Computed volume per atom, maximum zone-centre phonon frequency without LO shift and minimum optical phonon frequency for crystals of space group P-43m

The following table summarizes the volume per atom, maximum zone-centre phonon frequency without LO shift and minimum optical phonon frequency calculated for 9 crystals of space group P-43m, where every calculation used PBEsol in the unnamed code.

| crystal | volume per atom (Å³) | max. phonon at Γ, no LO shift (cm⁻¹) | min. optical phonon at Γ (cm⁻¹) |
|---|---|---|---|
| AlIn3As4 | 26.68 | 325 | 47.67 |
| Mg3BeTe4 | 30.22 | 408 | 52.12 |
| BeCu3Te4 | 23.61 | 464 | 63.27 |
| Mg3Fe3As4 | 18.09 | 306 | 81.77 |
| In4PN3 | 17.67 | 488 | 92.70 |
| GaIn3N4 | 14.37 | 597 | 117.24 |
| Ga4PN3 | 13.34 | 553 | 148.92 |
| Al4PN3 | 12.62 | 580 | 236.58 |
| B4PN3 | 7.27 | 1161 | 476.06 |

The maximum zone-centre phonon frequency without LO shift ranges from 306 cm⁻¹ for Mg3Fe3As4 to 1161 cm⁻¹ for B4PN3. In general, a higher maximum zone-centre phonon frequency without LO shift goes along with a higher minimum optical phonon frequency in this set. Not all pairs follow the trend. For Mg3BeTe4, the maximum zone-centre phonon frequency without LO shift is higher than for Mg3Fe3As4 (408 cm⁻¹ against 306 cm⁻¹), while the minimum optical phonon frequency of Mg3BeTe4 (52.12 cm⁻¹) is lower than that of Mg3Fe3As4 (81.77 cm⁻¹). Averaged over the 5 crystals that contain nitrogen, the maximum zone-centre phonon frequency without LO shift is 676 cm⁻¹, compared with 376 cm⁻¹ for the others.